Listed below are 9 crystals of space group C2/m that contain tellurium with their bulk modulus and Poisson's ratio. All values were calculated with SevenNet-l3i5, using SevenNet.

```
crystal,bulk modulus (GPa),Poisson's ratio
Ca4TeCI2,22,0.244
Ca2HfTeO6,139,0.298
Ca2SnTeO6,134,0.321
Sn2Te5,19,0.333
Ca2TiTeO6,147,0.314
Ca2ZrTeO6,137,0.305
Ge3Bi2Te3Se3,43,0.303
Bi8Te3SeO8,68,0.339
CaMnTe2,38,0.300
```

The Poisson's ratio and the bulk modulus show no obvious connection here. Ca2TiTeO6 0.314, Ca2ZrTeO6 0.305, Ca2HfTeO6 0.298: with one element going down the group, the Poisson's ratio decreases each time. The 6 crystals that contain calcium have a mean Poisson's ratio of 0.297. The others average 0.325. The lowest Poisson's ratio is that of Ca4TeCI2, 0.244. The highest is that of Bi8Te3SeO8, 0.339.